Computed values of density, mean nearest-neighbour distance, minimum direct gap and effective electron mass: crystals that contain oxygen

For each of 11 crystals that contain oxygen, the table gives density, mean nearest-neighbour distance, minimum direct gap and effective electron mass. The values come from calculations with r2SCAN, carried out in VASP 6.6.1.

```
crystal    structure  density (g/cm³)  mean nearest-neighbour distance (Å)  minimum direct gap (eV)  electron mass (mₑ)
MgSc2PbO6       Imm2            5.658                                2.047                    0.942                0.46
LiBiO3          R-3c            7.280                                1.950                    1.104                0.58
Zr3SiO8       P4/mmm            5.772                                2.142                    1.221                0.34
MgZn4CdO6       P2/m            6.637                                2.136                    1.646                0.22
Y2Tl2S3O          Pm            5.880                                2.622                    2.169                0.65
SiGe3O8         Cmmm            5.787                                1.828                    3.106                0.31
Lu4Ti3O12        R-3            8.128                                1.994                    3.126                1.45
ScVO4           Cmcm            3.379                                1.772                    3.423                1.17
ZrHf2SnO8         P1            8.243                                2.038                    4.224                1.36
LaTaO4          P2/c            7.691                                2.007                    4.658                1.63
Mg3Zr2O7      Cmc2_1            4.480                                2.015                    4.950                2.71
```

The largest effective electron mass in the table belongs to Mg3Zr2O7 (2.71 mₑ), the smallest effective electron mass to MgZn4CdO6 (0.22 mₑ). Where the minimum direct gap is larger, the effective electron mass is mostly larger as well. The tendency does not hold in every case. Compare MgZn4CdO6 and MgSc2PbO6: the former has the larger minimum direct gap (1.646 eV against 0.942 eV), but its effective electron mass is smaller (0.22 mₑ against 0.46 mₑ). For SiGe3O8 and Lu4Ti3O12, the minimum direct gap is 3.106 eV and 3.126 eV respectively, nearly the same, whereas the effective electron mass is 0.31 mₑ and 1.45 mₑ. These results do not indicate whether every crystal listed can be made. Some of them exist only on paper.